### Crystals that contain zirconium: minimum direct gaps

The table lists the minimum direct gaps of 8 crystals that contain zirconium, calculated with HSE06 in VASP. The crystal structures were relaxed beforehand with r2SCAN, a different method from the one used for these values. The mean atomic mass is not a result of the calculations. It follows directly from the formula.

```
crystal     structure  mean atomic mass (u)  minimum direct gap (eV)
Zr2SiGeO8         I-4                  34.3                    6.110
ZrTi2Pb3O9         Pm                  63.5                    3.545
CaZr2PbO6        Pmm2                  52.6                    4.586
ZrHfTi2O8        Amm2                  41.1                    3.909
MgZrTiO5       Cmc2_1                  30.4                    5.101
ZrS2           Pca2_1                  51.8                    2.027
ZrPt2SnS8        C2/m                  71.4                    1.708
ZrTiO4          P-4m2                  33.8                    3.972
```

In most cases, a crystal with a larger minimum direct gap has a lower mean atomic mass. CaZr2PbO6 goes against this tendency. Its minimum direct gap is larger than that of ZrHfTi2O8 (4.586 eV against 3.909 eV), yet its mean atomic mass, 52.6 u, is higher than the 41.1 u of ZrHfTi2O8. At the top of the range of minimum direct gap is Zr2SiGeO8 with 6.110 eV. At the bottom is ZrPt2SnS8 with 1.708 eV.